Calculations with PET-MAD-S 1.6 in UPET supply the maximum zone-centre phonon frequency without LO shift, elastic constant C12 and shear modulus of 9 crystals of space group R-3, and these values make up the table below.

| crystal | max. phonon at Γ, no LO shift (cm⁻¹) | C12 (GPa) | shear modulus (GPa) |
|---|---|---|---|
| Zr3CN | 574.45 | 92 | 105 |
| Si | 478.05 | 40 | 64 |
| ZnSnO3 | 631.86 | 154 | 54 |
| Li6MoO6 | 780.30 | 71 | 51 |
| Al6Ag | 322.70 | 68 | 40 |
| CuAuSn2 | 208.63 | 77 | 24 |
| TiZnCl6 | 338.13 | 13 | 21 |
| HfZnF6 | 635.22 | −17 | 21 |
| PdSnH6 | 1775.54 | 3 | 17 |

A higher elastic constant C12 is generally accompanied by a higher shear modulus in this table. The tendency does not hold in every case. Compare CuAuSn2 and Si: the former has the higher elastic constant C12 (77 GPa against 40 GPa), but its shear modulus is lower (24 GPa against 64 GPa). Among these crystals, Zr3CN has the highest shear modulus and PdSnH6 the lowest.